## Table of crystals of space group Pnma that contain carbon with computed formation energies

Here we have 9 crystals of space group Pnma that contain carbon. Their formation energies were computed with PBE, using VASP. The mean atomic mass in the table is not a calculated result: it follows directly from the chemical formula.

| crystal | formation energy (eV/atom) | mean atomic mass (u) |
|---|---|---|
| Dy2CrBC | -0.14 | 80.0 |
| Nb3C2 | -0.36 | 60.5 |
| Fe3C2 | 0.13 | 38.3 |
| SrCO3 | -2.29 | 29.5 |
| FeRhC | 0.34 | 56.9 |
| HfCrC | -0.31 | 80.8 |
| Cr3C2 | -0.16 | 36.0 |
| HfMoC | -0.43 | 95.5 |
| HfWC | -0.42 | 124.8 |

The mean atomic mass and the formation energy appear to vary independently across this table.